The following table gives 10 crystals of space group P2/m that contain nitrogen together with their band gaps, as obtained from PBE calculations run in SIESTA. Keep in mind that a different method, PBEsol, was used to relax the crystal structures before these calculations were done. The mean atomic mass was not obtained from the calculations but simply worked out from each formula.

```
crystal       band gap (eV)  mean atomic mass (u)
La4H3N3               1.171                    60
La4H2N3F              1.000                    62
NaScZn4N4             0.998                    39
Sc4Al2GaInN8          0.839                    33
Sc4Al3InN8            0.784                    30
Sc4AlGa2InN8          0.784                    36
Y4Sc3InN8             0.375                    45
ZrHf2TiN4             0.000                    69
ZrHfNb2N4             0.000                    64
Ti6CN5                0.000                    31
```

The mean atomic mass and the band gap seem to vary independently in this set of crystals, with no clear pattern linking them.

Band gaps calculated with PBE are usually smaller than measured ones.